This page collects calculated work function and density of states near the Fermi level for 15 films with (001) faces. The calculations were carried out in SIESTA at the BLYP level. All structures had been relaxed beforehand, with PBEsol.

```
crystal        crystal structure    film  work function (eV)  DOS within 0.2 eV of the Fermi level (states/eV per atom)
PtSi(001)                   Pnma   5.9 Å                 4.3                                                      0.546
NiGe(001)                   Pnma   8.6 Å                 4.0                                                      0.503
Al4Ni3(001)                 C2/m  13.6 Å                 3.7                                                      0.516
ZrSi(001)                   Pnma  10.6 Å                 3.2                                                      0.684
MnSi(001)                  P2_13   8.9 Å                 3.7                                                      0.534
AlW2(001)                   Fmmm  19.6 Å                 4.8                                                      0.717
HfN(001)               rock salt  13.5 Å                 1.7                                                      0.275
Li2Pt3B(001)              P4_332   5.1 Å                 3.9                                                      0.314
TiSi(001)                   Pnma   7.4 Å                 3.4                                                      1.044
Cu2AgSn(001)                Cmcm   4.4 Å                 4.0                                                      0.507
W2Mo(001)                 I4/mmm   9.4 Å                 3.3                                                      0.957
MnTe2(001)                  Pa-3   6.3 Å                 4.0                                                      0.469
BaPtAs(001)                P2_13   6.7 Å                 2.7                                                      0.328
MgAl2Cu(001)                Cmcm   3.5 Å                 3.4                                                      0.838
Al6Ni5Pd(001)               C2/m  12.3 Å                 4.1                                                      0.454
```

For AlW2(001), a work function of 4.8 eV is calculated, which is the largest in the table. The smallest work function is that of HfN(001), 1.7 eV. Between density of states near the Fermi level and work function, no clear connection can be made out for these crystals.